The table lists the outward shift of the neighbours and maximum shift of a host atom of 9 point defects in crystals that contain sulfur, all calculated with PBE+D3(BJ) in GPAW 26.7.0.

| crystal | crystal structure | defect | mean outward shift of neighbours (Å) | max. shift of a host atom (Å) |
|---|---|---|---|---|
| WMoTeS3 | P3m1 | Te vacancy (next to 3 Mo), cell of 35 atoms | -0.039 | 0.052 |
| Hf3Se2S4 | P3m1 | Se vacancy (site 1 of 2), cell of 35 atoms | 0.054 | 0.054 |
| MoSeS | P3m1 | S vacancy (site 2 of 4), cell of 35 atoms | 0.005 | 0.086 |
| W2SeS3 | P-3m1 | W vacancy (next to 3 S and 3 Se), cell of 35 atoms | -0.034 | 0.119 |
| Hf3SnS8 | P-3m1 | Hf vacancy (site 2 of 2), cell of 35 atoms | -0.118 | 0.124 |
| Ga4TeSe2S | P3m1 | Ga-on-S antisite, cell of 32 atoms | 0.078 | 0.143 |
| Ga4Te2SeS | P3m1 | Ga-on-Te antisite (site 1 of 2), cell of 32 atoms | -0.179 | 0.180 |
| PtS2 | CdI2 type | Pt vacancy, cell of 26 atoms | 0.174 | 0.425 |
| TaMoSe2S2 | P3m1 | Mo vacancy, cell of 23 atoms | 0.025 | 0.439 |

Within this table, no clear connection was found between the outward shift of the neighbours of a crystal and its maximum shift of a host atom. No crystal in the table had a maximum shift of a host atom above that of the Mo vacancy in TaMoSe2S2, which was 0.439 Å, or below that of the Te vacancy in WMoTeS3, which was 0.052 Å.